### The gap between filled and empty levels, maximum shift of a host atom and maximum atomic spin moment of fluorine interstitials from calculations

We use Quantum ESPRESSO with PBEsol to calculate the gap between filled and empty levels, maximum shift of a host atom and maximum atomic spin moment of 9 fluorine interstitials. The table shows the results.

```
crystal,crystal structure,defect,gap between filled and empty levels (eV),max. shift of a host atom (Å),max. spin moment of an atom (μB)
Ga3InO6,R3,"F interstitial, cell of 41 atoms",0.00,0.232,0.21
CsCl,CsCl type,"F interstitial, cell of 33 atoms",0.71,0.413,0.37
LiAsF6,R-3,"F interstitial, cell of 33 atoms",1.34,0.441,0.70
Rb4TiPtF12,P-3m1,"F interstitial, cell of 37 atoms",0.00,0.769,0.25
NaF,rock salt,"F interstitial, cell of 33 atoms",1.38,0.882,0.44
ZnF2,P4_2/mnm,"F interstitial, cell of 25 atoms",0.48,0.928,0.43
K4PtGeF12,P-3m1,"F interstitial, cell of 37 atoms",0.12,1.252,0.43
SiO2,P1,"F interstitial, cell of 25 atoms",0.55,1.258,0.60
TiO2,P4_2/mnm,"F interstitial, cell of 25 atoms",0.91,1.690,0.40
```

Crystals with a larger gap between filled and empty levels tend to have a larger maximum atomic spin moment as well. The F interstitial in CsCl does not follow this trend. Its gap between filled and empty levels is larger than that of the F interstitial in K4PtGeF12 (0.71 eV against 0.12 eV), but its maximum atomic spin moment is smaller (0.37 μB against 0.43 μB).